**Density of states near the Fermi level, degree of spin polarisation near the Fermi level and maximum atomic spin moment of crystals of space group P4/mmm**

Using GPAW and SCAN, the density of states near the Fermi level, degree of spin polarisation near the Fermi level and maximum atomic spin moment were calculated for 9 crystals of space group P4/mmm, as listed in the table below. All calculations start from structures that had already been relaxed with PBEsol. The mean atomic mass needs no calculation, since the formula alone fixes it.

```
crystal	DOS within 0.2 eV of the Fermi level (states/eV per atom)	degree of spin polarisation (%)	max. spin moment of an atom (μB)	mean atomic mass (u)
CoAg	0.4	37	2.011	83.4
CoSi	0.4	44	0.784	43.5
MnCoNi6	0.6	48	3.512	58.3
Mn6ZnGaC2	0.6	16	3.038	48.9
Mn6ZnSnC2	0.7	26	2.922	53.8
CoPt	0.7	58	2.196	127.0
AlCo2Ir	0.8	8	1.316	84.3
CoPd	0.8	65	2.106	82.7
CoNi6Pt	0.9	65	1.980	75.8
```

- Sorting the crystals by maximum atomic spin moment does not bring any clear order into the mean atomic mass.
- MnCoNi6 has the largest maximum atomic spin moment in the table, at 3.512 μB, and CoSi the smallest, at 0.784 μB.
- On average, the maximum atomic spin moment comes to 3.157 μB for the 3 crystals that contain manganese and to 1.732 μB for the remaining ones.